# Maximum atomic spin moment, formation energy and volume per atom of crystals that contain copper

For this part of the report we calculated the maximum atomic spin moment, formation energy and volume per atom of 9 crystals that contain copper using PBE+U in VASP 6.6.1, and the results are collected in the table. Only the mean atomic mass is not a calculated result here. It follows from the formula alone. It is worth remembering that some of these crystals exist only on paper, and calculations of this kind do not show which ones can be made.

```
crystal              mean atomic mass (u)  max. spin moment of an atom (μB)  formation energy (eV/atom)  volume per atom (Å³)
LiMn2Cu3F12 (Cmmm)                   29.7                               4.5                       -2.37                  12.0
CoCuAgF6 (P4_2nm)                    38.3                               2.9                       -1.85                  13.0
RbGd2CuS4 (Cmcm)                     74.0                               6.9                       -1.88                  24.4
V3ZnCu2O8 (C2/m)                     33.8                               1.4                       -1.92                  11.0
MnCuMo2O8 (P-1)                      36.5                               4.5                       -1.85                  13.5
NiCu5O4 (Pmn2_1)                     44.0                               1.7                       -0.59                  12.2
EuZn3Cu2 (Pnma)                      79.2                               6.8                       -0.20                  18.2
CsMnCuF6 (C2/c)                      40.6                               3.8                       -2.59                  16.5
Gd3Mg8Zn6Cu (P-62m)                  62.3                               7.0                       -0.15                  20.5
```

The maximum atomic spin moment ranges from 1.4 μB for V3ZnCu2O8 up to 7.0 μB for Gd3Mg8Zn6Cu. When we compare the maximum atomic spin moment with the volume per atom, we see that a larger maximum atomic spin moment usually comes with a larger volume per atom. LiMn2Cu3F12 and CoCuAgF6 depart from this pattern. The maximum atomic spin moment is larger for LiMn2Cu3F12 (4.5 μB) than for CoCuAgF6 (2.9 μB), yet the volume per atom of LiMn2Cu3F12, at 12.0 Å³, is smaller than the 13.0 Å³ found for CoCuAgF6. We split the table into the 3 crystals that contain oxygen and the others. The mean maximum atomic spin moment is 2.5 μB for the first group and 5.3 μB for the second. RbGd2CuS4 and EuZn3Cu2 have nearly the same maximum atomic spin moment (6.9 μB and 6.8 μB), but their volumes per atom are clearly different (24.4 Å³ and 18.2 Å³).